### Table of elastic constant C13 and maximum zone-centre phonon frequency without LO shift for crystals that contain selenium

Listed below are 15 crystals that contain selenium with their elastic constant C13 and maximum zone-centre phonon frequency without LO shift, as obtained from PET-OMat-S+D3(BJ) calculations in UPET.

| crystal | C13 (GPa) | max. phonon at Γ, no LO shift (cm⁻¹) |
|---|---|---|
| Cu2SiPbSe4 (I-4) | 48.6 | 365 |
| Bi2TeSeS (R3m) | 23.5 | 203 |
| In4SeS3 (P3m1) | 14.1 | 285 |
| SnSb2Te2Se2 (R3m) | 30.2 | 178 |
| V2Sn2SeS7 (P3m1) | 14.8 | 387 |
| Ga4Te2SeS (P3m1) | 9.4 | 297 |
| MgZnSe2 (P3m1) | 36.7 | 297 |
| Ga3InSe2S2 (P3m1) | 10.3 | 318 |
| In2TeSe (P3m1) | 15.3 | 208 |
| MgZn3Hg2Se6 (P31m) | 36.6 | 310 |
| W2Mo2Te3Se5 (P3m1) | 17.3 | 324 |
| Ga8Se5S3 (P3m1) | 9.8 | 326 |
| Cd2TeSe (R3m) | 30.9 | 175 |
| In2TeSe (P-6m2) | 13.9 | 210 |
| GeSnSe3S (P3m1) | 16.5 | 326 |

The elastic constant C13 ranges from 9.4 GPa for Ga4Te2SeS to 48.6 GPa for Cu2SiPbSe4. When the crystals are ordered by maximum zone-centre phonon frequency without LO shift, the values of the elastic constant C13 show no clear trend.